### Tin-doped crystals: change in volume per atom and maximum gap near the Fermi level

The 6 tin-doped crystals in the table are listed with their change in volume per atom and maximum gap near the Fermi level. These were obtained from calculations with PBEsol in Quantum ESPRESSO.

```
crystal	crystal structure	defect	change in volume (%)	max. gap near the Fermi level (eV)
GaAl3N4	Pm-3m	Sn-doped, cell of 32 atoms	4.07	1.426
Al5Ga3N8	Pm	Sn-doped, cell of 32 atoms	3.35	2.504
GaN	wurtzite	Sn-doped, cell of 36 atoms	2.74	1.553
Al3Ga3As4P2	P3m1	Sn-doped, cell of 36 atoms	1.77	0.805
Al2GaAsP2	Imm2	Sn-doped, cell of 30 atoms	1.23	1.280
YSc2InN4	I-4m2	Sn-doped, −0.75% biaxial strain in the (001) plane, cell of 40 atoms	-0.30	0.718
```

Crystals with a larger maximum gap near the Fermi level mostly have a larger change in volume per atom as well. An exception: Sn-doped Al5Ga3N8, with a larger maximum gap near the Fermi level than Sn-doped GaAl3N4 (2.504 eV against 1.426 eV), has a change in volume per atom of 3.35 %, which is smaller than the 4.07 % of Sn-doped GaAl3N4. The change in volume per atom ranges from -0.30 % for Sn-doped YSc2InN4 to 4.07 % for Sn-doped GaAl3N4.